## Computed band gaps of crystals that contain gold

We computed band gaps with PBE0 in VASP 6.6.1 for 13 crystals that contain gold, and the table gives the results. The structures used here had already been relaxed with PBEsol. The formula alone gives the mean atomic mass, so that column does not depend on the calculations.

| crystal | structure | mean atomic mass (u) | band gap (eV) |
|---|---|---|---|
| Na6LiAuS4 | C2/m | 39.2 | 4.258 |
| Na3AuO3 | P4_2/mnm | 44.8 | 4.459 |
| Li2AgAuO2 | Fmmm | 58.5 | 3.010 |
| K3AuO | Pm-3m | 66.1 | 2.199 |
| K5AuI2O2 | Pbam | 67.8 | 4.207 |
| Zr2AuBiO6 | P4/mmm | 68.4 | 1.595 |
| Ga2AgAuS4 | I-4 | 71.6 | 2.107 |
| Rb6CuAuO2 | P-6m2 | 80.5 | 2.682 |
| AuSbO2 | P3m1 | 87.7 | 2.988 |
| CaAuAs | P6_3/mmc | 104.0 | 0.493 |
| Au3AsS3 | R3c | 108.9 | 2.674 |
| ScAuSn | half-Heusler | 120.2 | 0.991 |
| BaAuTeF | P4/nmm | 120.2 | 2.183 |

At one end of the band gap range we find Na3AuO3 with 4.459 eV, and at the other end CaAuAs with 0.493 eV. On the whole, a crystal with a higher mean atomic mass usually has a smaller band gap.

The tendency does not hold for Au3AsS3 and Zr2AuBiO6. The mean atomic mass is 108.9 u for Au3AsS3 and 68.4 u for Zr2AuBiO6, while the band gap is 2.674 eV and 1.595 eV respectively, so the band gap of Au3AsS3 is larger. The same thing happens with AuSbO2 and K3AuO. Here AuSbO2 has the higher mean atomic mass, 87.7 u against 66.1 u, yet its band gap is larger: 2.988 eV for AuSbO2 and 2.199 eV for K3AuO.